**Minimum direct gap, minimum optical phonon frequency and elastic constant C44 of crystals of three elements**

The table covers 7 crystals of three elements. Its columns give the minimum direct gap, minimum optical phonon frequency and elastic constant C44, computed with PBEsol in the unnamed code.

| crystal | structure | minimum direct gap (eV) | min. optical phonon at Γ (cm⁻¹) | C44 (GPa) |
|---|---|---|---|---|
| ScInN2 | P-3m1 | 1.074 | 112.9 | 99.25 |
| Sr3Al2O6 | I4/mmm | 2.269 | 98.7 | 70.73 |
| ThSO | P4/nmm | 0.907 | 94.6 | 69.53 |
| La2ReO5 | P4/n | 0.799 | 66.6 | 58.40 |
| GaCuO2 | P6_3/mmc | 1.659 | 52.2 | 31.04 |
| NaAlTe2 | I-42d | 2.155 | 33.8 | 11.02 |
| Cs2ZrI6 | Fm-3m | 1.686 | 13.6 | 7.76 |

ScInN2 has the highest elastic constant C44 in the table, at 99.25 GPa. Cs2ZrI6 has the lowest elastic constant C44, at 7.76 GPa. In this table the elastic constant C44 and the minimum optical phonon frequency give one and the same order, without a single exception.